# Crystals of 5 elements: band gap and mean nearest-neighbour distance

The table lists the band gap and mean nearest-neighbour distance of 10 crystals of 5 elements, calculated with rev-vdW-DF2 in CP2K.

| crystal | structure | band gap (eV) | mean nearest-neighbour distance (Å) |
|---|---|---|---|
| Y2Re4SiGeC2 | Amm2 | 0.0 | 2.21 |
| Ge2Sn2TeSe4S3 | P3m1 | 0.0 | 2.66 |
| Ta2WMo3C3N3 | P31m | 0.0 | 2.17 |
| HfTiSn2Se3S5 | Pm | 0.0 | 2.55 |
| CsRbPdBr5Cl | Imm2 | 0.3 | 2.75 |
| AlGa2InAs2P2 | Pm | 0.4 | 2.45 |
| Cs2GeSnBr2Cl4 | I4/mmm | 0.7 | 2.94 |
| Sc6Al3GaIn2N12 | P-1 | 1.4 | 2.17 |
| CsRbScTlCl6 | F-43m | 3.3 | 2.82 |
| CsRbNaScF6 | F-43m | 7.0 | 2.28 |

Sorting the table by band gap leaves the mean nearest-neighbour distance without a clear pattern. The 3 crystals that contain scandium have a mean band gap of 3.9 eV. The others average 0.2 eV.